The 13 crystals of space group Fm-3m considered here were each calculated with SevenNet-0, using SevenNet, and their elastic constant C11, bulk modulus and volume per atom are collected in the table.

```
crystal    C11 (GPa)  bulk modulus (GPa)  volume per atom (Å³)
Li3Bi          33.43                29.4                18.820
RbNa2BiI6      41.61                20.9                53.008
Li3As          54.60                45.5                14.329
Ba2TaAlO6     217.45               155.3                13.090
Sr2TiPbO6     231.22               127.0                13.821
Ba2TiTaO6     251.08               153.8                13.717
Sr2HfPbO6     255.52               133.6                14.934
BaTi2SnO6     270.51               162.7                12.725
Ba2HfTaO6     281.65               154.7                14.511
Ba2ZrTaO6     282.13               151.1                14.772
La2AlFeO6     283.04               169.1                11.685
La2ScAlO6     302.94               170.7                12.165
Na2NbVO6      326.37               171.2                11.780
```

In the majority of cases, the crystals of higher bulk modulus are also those of higher elastic constant C11. One departure from the trend concerns Ba2TaAlO6 and Sr2HfPbO6. With 155.3 GPa against 133.6 GPa, Ba2TaAlO6 has the higher bulk modulus, but its elastic constant C11 (217.45 GPa) is lower than that of Sr2HfPbO6 (255.52 GPa).